Calculated values of density and band gap for crystals that contain oxygen

Using PBE+rVV10L in VASP 6.6.1, we calculate the density and band gap for each of 15 crystals that contain oxygen. The table shows the values.

| crystal | density (g/cm³) | band gap (eV) |
|---|---|---|
| Ca2HfRuO6 (I4/m) | 6.156 | 0.00 |
| CoSbO3 (P4mm) | 6.752 | 0.00 |
| Sr2TiRuO6 (I4/m) | 5.748 | 0.00 |
| InWO3 (cubic perovskite) | 8.997 | 0.00 |
| NaInO (P4/mmm) | 4.976 | 0.00 |
| SrCaHfRuO6 (I-4) | 6.608 | 0.00 |
| Sr2TiPbO6 (P4mm) | 5.945 | 0.58 |
| BaSnO3 (Imma) | 7.009 | 0.81 |
| TiO2 (fluorite) | 4.732 | 1.10 |
| SrTiO3 (cubic perovskite) | 5.016 | 1.78 |
| SrTiO3 (P4mm) | 5.000 | 1.81 |
| Sr2TiSnO6 (P4/mmm) | 5.604 | 1.85 |
| LiNbO3 (R-3c) | 4.476 | 2.33 |
| Si3GeO8 (C2/m) | 4.702 | 3.62 |
| Al2O3 (R-3c) | 3.891 | 5.86 |

In most cases, a higher density goes with a smaller band gap. BaSnO3 and Sr2TiRuO6 go against this tendency. The density of BaSnO3 is higher (7.009 g/cm³ against 5.748 g/cm³), yet its band gap is larger (0.81 eV against 0.00 eV). A second exception involves Sr2TiPbO6 and NaInO: Sr2TiPbO6 has the higher density (5.945 g/cm³ against 4.976 g/cm³), yet its band gap is larger than that of NaInO (0.58 eV against 0.00 eV).